# Crystals of space group P3m1 compared by density of states near the Fermi level, volume per atom and band gap

None of the numbers in this table were measured. They are the density of states near the Fermi level, volume per atom and band gap of 7 crystals of space group P3m1, computed with rSCAN in GPAW. Unlike the other columns, the mean atomic mass requires no calculation of the crystal. The formula alone fixes it.

| crystal | DOS within 0.2 eV of the Fermi level (states/eV per atom) | mean atomic mass (u) | volume per atom (Å³) | band gap (eV) |
|---|---|---|---|---|
| B3AsN2 | 0.1 | 22.6 | 8.281 | 0.000 |
| Ni2PdPtSi2 | 0.4 | 79.2 | 13.400 | 0.000 |
| Ni2AuPtSi2 | 0.4 | 94.3 | 14.043 | 0.000 |
| Si5C | 0.1 | 25.4 | 16.743 | 0.000 |
| Ni2SeS | 0.9 | 57.1 | 16.980 | 0.000 |
| AlSn | 0.5 | 72.8 | 22.438 | 0.000 |
| InSn | 0.5 | 116.8 | 26.823 | 0.000 |

Crystals with a higher density of states near the Fermi level tend to have a larger volume per atom as well. One exception is Ni2PdPtSi2. Its density of states near the Fermi level of 0.4 states/eV per atom is higher than the 0.1 states/eV per atom of Si5C, but its volume per atom, at 13.400 Å³, is smaller than that of Si5C, at 16.743 Å³.